### Listing of mean nearest-neighbour distance, longitudinal speed of sound, Debye temperature and Poisson's ratio for crystals of space group P-43m

Below are 7 crystals of space group P-43m with their mean nearest-neighbour distance, longitudinal speed of sound, Debye temperature and Poisson's ratio, each calculated in the unnamed code using r2SCAN+rVV10.

| crystal | mean nearest-neighbour distance (Å) | longitudinal speed of sound (km/s) | elastic Debye temperature (K) | Poisson's ratio |
|---|---|---|---|---|
| Lu3ScAu4Sn4 | 2.82 | 3.930 | 250.56 | 0.2847 |
| LuSc3Au4Sn4 | 2.79 | 4.232 | 272.81 | 0.2841 |
| Y4NiPt3Sb4 | 2.79 | 4.511 | 291.49 | 0.2793 |
| Y4Ni3PtSb4 | 2.75 | 4.854 | 329.69 | 0.2569 |
| TaCu3S4 | 2.32 | 4.027 | 284.02 | 0.2445 |
| TaCu3Se4 | 2.44 | 3.429 | 235.70 | 0.2410 |
| TaCu3Te4 | 2.60 | 3.167 | 209.37 | 0.2312 |

The mean nearest-neighbour distance ranges from 2.32 Å for TaCu3S4 to 2.82 Å for Lu3ScAu4Sn4. A higher Poisson's ratio mostly goes with a larger mean nearest-neighbour distance. Not every pair follows the rule. The Poisson's ratio of TaCu3S4 is higher than that of TaCu3Te4, 0.2445 against 0.2312, yet its mean nearest-neighbour distance, 2.32 Å, is smaller than that of TaCu3Te4, 2.60 Å.